Crystals that contain tantalum: calculated elastic constant C44, longitudinal speed of sound and minimum optical phonon frequency

The elastic constant C44, longitudinal speed of sound and minimum optical phonon frequency shown below for 19 crystals that contain tantalum were calculated with PET-OMat-S, with every run done in UPET.

```
crystal     structure  C44 (GPa)  longitudinal speed of sound (km/s)  min. optical phonon at Γ (cm⁻¹)
TaAl3          I4/mmm       93.5                                6.03                              166
TaCrN2          P-6m2      133.9                                6.67                              179
Ta4Nb3C7          R3m      205.9                                6.81                               64
TaVCN          P4/mmm      133.8                                6.95                               82
TaReW2          F-43m      127.9                                4.99                              155
Ta6VSiC4        P-6m2       82.5                                5.34                               40
Hf2TaSiC2        P3m1      145.4                                5.58                               50
TiTaNb5N7        I4mm       59.0                                7.15                               49
Ta3NbC2          P3m1       84.0                                5.33                               55
Ta2SiC           R-3m       17.0                                4.49                              120
Hf6TaC4N3         R3m      179.6                                5.94                               60
Ta2MnFe        P4/mmm       76.7                                4.90                               93
Ta6AlSiC4       P-6m2      175.1                                5.77                               53
TaNbN            P3m1       72.9                                5.49                               92
Ti2TaN3           R32      161.3                                7.86                              230
TiTa2Si2       P4/mbm      138.3                                5.88                               97
HfTaNbC3         I4mm      149.3                                6.66                              136
Ta2NbCN2         P3m1      167.6                                6.81                              109
HfTa3Al2C2       P3m1      123.8                                5.37                               57
```

The longitudinal speed of sound and the minimum optical phonon frequency appear to vary independently here. If we split the table into crystals that contain carbon and those that do not, the 11 in the first group have a mean minimum optical phonon frequency of 75 cm⁻¹ and the rest a mean of 133 cm⁻¹. Compare TaAl3 (longitudinal speed of sound 6.03 km/s, minimum optical phonon frequency 166 cm⁻¹) with Hf6TaC4N3 (longitudinal speed of sound 5.94 km/s, minimum optical phonon frequency 60 cm⁻¹). The longitudinal speed of sound nearly agrees, while the minimum optical phonon frequency does not. Of all the crystals in the table, Ti2TaN3 has the highest minimum optical phonon frequency (230 cm⁻¹) and Ta6VSiC4 has the lowest minimum optical phonon frequency (40 cm⁻¹).